The table below lists the volume per atom, band gap, formation energy and density of 9 crystals of space group P2_1/m that contain oxygen, all calculated with PBEsol in VASP.

```
crystal     volume per atom (Å³)  band gap (eV)  formation energy (eV/atom)  density (g/cm³)
KClO3                       17.3          5.429                     -0.8529            2.359
CdSn2O3                     17.5          0.000                     -1.1634            6.302
Na2SnSbCO7                  15.2          0.000                     -1.5551            3.728
In2O3                       12.1          0.379                     -1.5680            7.590
Na2SnAsCO7                  14.5          0.000                     -1.5735            3.469
NaPH4O5                      9.5          5.412                     -1.6858            2.182
Na2SnPCO7                   13.8          0.000                     -1.8959            3.208
Li2CO3                      10.2          4.880                     -1.9364            2.012
ZrNbO4                      10.7          0.000                     -2.9846            6.406
```

The volume per atom and the formation energy mostly rise together here. ZrNbO4 and NaPH4O5 go against this. Although ZrNbO4 has the larger volume per atom of the two, 10.7 Å³ against 9.5 Å³, its formation energy is lower, -2.9846 eV/atom against -1.6858 eV/atom.

Replacing one element by heavier members of its group, Na2SnPCO7 13.8 Å³, Na2SnAsCO7 14.5 Å³, Na2SnSbCO7 15.2 Å³, raises the volume per atom each time. Taking only the 4 crystals that contain tin, we get a mean volume per atom of 15.2 Å³. The other crystals give 12.0 Å³. With PBEsol, calculated band gaps tend to come out smaller than the measured values. Calculations of this kind do not show whether all of these crystals can actually be made, and some of them exist only on paper.